The values in this table are elastic constant C44, elastic constant C11, mean nearest-neighbour distance and elastic constant C12 for 13 crystals that contain gallium, calculated in SevenNet at the SevenNet-0 level.

```
crystal,C44 (GPa),C11 (GPa),mean nearest-neighbour distance (Å),C12 (GPa)
Y2GaInO6 (P-6m2),73,218,2.0864,119.9
LiGa2Ir (Heusler),50,121,2.6427,127.5
Ga2O3 (R-3),50,323,1.9352,148.5
Zr4AlGaC2 (P-6m2),47,169,2.4877,79.9
LuGa2Ni2C (I4/mmm),38,171,2.1898,138.7
LiGa2Ni (Heusler),28,79,2.5632,82.8
AlGaCdS4 (I-4),28,50,2.3202,23.3
Ga4NiCu4Pt (P4mm),22,123,2.5349,131.3
LiGaSe2 (I-42d),22,45,2.4809,21.8
Ga3SbP2 (P3m1),19,89,2.4090,42.3
GaIn2As3 (P3m1),18,76,2.5856,34.1
Ga2In3Sb2As3 (R3m),16,62,2.6270,29.7
LiGaS2 (R3m),11,63,2.2741,31.0
```

- The highest elastic constant C12 in the table belongs to Ga2O3 (148.5 GPa), and the lowest to LiGaSe2 (21.8 GPa).
- In most cases, a crystal whose elastic constant C11 is higher also has an elastic constant C12 that is higher.
- Y2GaInO6 goes against this. Its elastic constant C11 is higher than that of Ga4NiCu4Pt (218 GPa against 123 GPa), yet its elastic constant C12 is lower (119.9 GPa against 131.3 GPa).
- Likewise, Zr4AlGaC2 has a higher elastic constant C11 than LiGa2Ir (169 GPa and 121 GPa), while the elastic constant C12 of Zr4AlGaC2, 79.9 GPa, is lower than the 127.5 GPa found for LiGa2Ir.

Some of these crystals exist only on paper, and calculations like these do not show whether all of them can be made.